### Volume per atom and formation energy of crystals that contain tin

This table lists the volume per atom and formation energy of 9 crystals that contain tin. The values were calculated with PBEsol in GPAW 26.7.0.

```
crystal        structure  volume per atom (Å³)  formation energy (eV/atom)
Mg4ZrSnO8           P2/m                  11.3                       −2.65
MnAlCuSn            P4mm                  15.0                        0.04
Y2Re4GeSnC2         Amm2                  16.6                       −0.15
Cu5AgSn6           P-3m1                  19.0                       −0.06
Ge4SnS5               Cm                  20.3                       −0.32
AlAg2Sn            P-6m2                  20.3                        0.05
MgAu2SnS4            I-4                  23.1                       −0.42
Si3Ge2Sn2Pb         Fmm2                  26.2                        0.16
Sn4Pb4Te3SeS4        R3m                  27.6                       −0.41
```

The table spans values of the volume per atom from 11.3 Å³ to 27.6 Å³. The top value is found for Sn4Pb4Te3SeS4. The bottom value is found for Mg4ZrSnO8. There is no obvious pattern linking the volume per atom to the formation energy in these data.